Listed below are 10 arsenic vacancies in crystals that contain phosphorus with their defect formation energy, maximum shift of a host atom and maximum gap near the Fermi level, all calculated with r2SCAN using the unnamed plane-wave code.

| crystal | crystal structure | defect | defect formation energy (eV) | max. shift of a host atom (Å) | max. gap near the Fermi level (eV) |
|---|---|---|---|---|---|
| In4AsP3 | P-43m | As vacancy, cell of 31 atoms | 3.2 | 0.270 | 0.94 |
| Ga2AsP | Cm | As vacancy (site 1 of 2), cell of 31 atoms | 3.9 | 0.568 | 0.93 |
| Al5As2P3 | I-4m2 | As vacancy, cell of 49 atoms | 4.3 | 0.379 | 0.69 |
| Al4SbAs2P | P-42m | As vacancy, cell of 63 atoms | 3.8 | 0.424 | 0.65 |
| Al5GaAs3P2N | Cm | As vacancy (site 1 of 3), cell of 35 atoms | 3.0 | 0.564 | 0.62 |
| Ga4SbAsP2 | I-4 | As vacancy, cell of 39 atoms | 3.8 | 0.713 | 0.61 |
| In7As6P | R3 | As vacancy (site 2 of 2), cell of 27 atoms | 3.0 | 0.715 | 0.57 |
| BeSnAsP | Cc | As vacancy, cell of 31 atoms | 2.1 | 0.429 | 0.56 |
| In6As5P | Cm | As vacancy (site 5 of 5), cell of 35 atoms | 2.9 | 0.725 | 0.46 |
| GaInAsP | Pmm2 | As vacancy, cell of 31 atoms | 2.9 | 0.537 | 0.34 |

As a tendency, the defect formation energy increases with the maximum gap near the Fermi level. Compared with the As vacancy in Al5As2P3, the As vacancy in In4AsP3 goes against the tendency. Its maximum gap near the Fermi level is larger (0.94 eV against 0.69 eV), but its defect formation energy is lower (3.2 eV against 4.3 eV). The As vacancy in In7As6P and the As vacancy in BeSnAsP have nearly the same maximum gap near the Fermi level (0.57 eV and 0.56 eV) but clearly different defect formation energies (3.0 eV and 2.1 eV).